## Computed electronic permittivity, minimum optical phonon frequency, volume per atom and effective electron mass across crystals of space group P4mm

This table gathers calculated values of electronic permittivity, minimum optical phonon frequency, volume per atom and effective electron mass for 7 crystals of space group P4mm. The calculations used PBE and were run in VASP.

```
crystal      electronic relative permittivity  min. optical phonon at Γ (cm⁻¹)  volume per atom (Å³)  electron mass (mₑ)
SrSn2PbO6                                 5.2                            -78.4                14.082                0.22
LiAg3Br2Cl2                               4.8                           -137.3                22.947                0.26
CsRbICl                                   2.5                             24.2                50.575                0.40
KNaHI                                     2.8                             38.4                32.849                0.41
Pb2BrClF2                                 4.8                             27.7                22.339                0.45
CsNaHI                                    2.8                             29.3                38.140                0.47
CaZrO3                                    4.2                             77.5                14.547                0.69
```

The effective electron mass is largest for CaZrO3 (0.69 mₑ) and smallest for SrSn2PbO6 (0.22 mₑ). Crystals with a higher minimum optical phonon frequency tend to have a larger effective electron mass as well. An exception appears for SrSn2PbO6 and LiAg3Br2Cl2, where SrSn2PbO6 has the higher minimum optical phonon frequency (-78.4 cm⁻¹ against -137.3 cm⁻¹) but a smaller effective electron mass (0.22 mₑ against 0.26 mₑ).

In the phonon table, negative frequencies denote imaginary modes, which indicate that the structure is not stable in this form.